Crystals of three elements: net spin moments per atom

The table holds calculated net spin moments per atom. It covers 17 crystals of three elements. The method is PBE+U, and the program is VASP. The mean atomic mass is not a result of the calculations. It follows from the formula.

| crystal | structure | net moment per atom (μB) | mean atomic mass (u) |
|---|---|---|---|
| Eu2MgGa2 | P4/mbm | 3.08 | 93.5 |
| Gd2ZnSb2 | Ibam | 0.00 | 124.7 |
| NiP3O9 | R3 | 0.00 | 22.7 |
| Sr2Mn2O5 | Pbam | 0.89 | 40.6 |
| NiAg3F6 | Fm-3m | 0.10 | 49.6 |
| Eu2AlAu2 | P4/mbm | 2.92 | 145.0 |
| FeAg2F4 | P4_122 | 0.57 | 49.7 |
| NiAuF4 | Cmmm | 0.17 | 55.3 |
| Eu2Al10Os3 | P4/mbm | 0.00 | 76.3 |
| Mn3TeO6 | R-3 | 0.00 | 38.8 |
| Gd2Ge2Pb | P4/mbm | 0.00 | 133.4 |
| Eu2Ga5Cu3 | P-4m2 | 0.00 | 84.3 |
| La8Fe4O17 | C2 | 0.07 | 55.4 |
| Rb3MnF5 | P4/mbm | 0.56 | 45.1 |
| GdNi6As4 | P-6m2 | 0.65 | 73.6 |
| Cr3Cd2O8 | P-1 | 0.00 | 39.1 |
| Eu5Al2Sb6 | Pbam | 2.69 | 118.8 |

The 5 crystals that contain europium have a mean net spin moment per atom of 1.74 μB. The others have a mean of 0.25 μB. In this table, net spin moment per atom and mean atomic mass show no clear relation.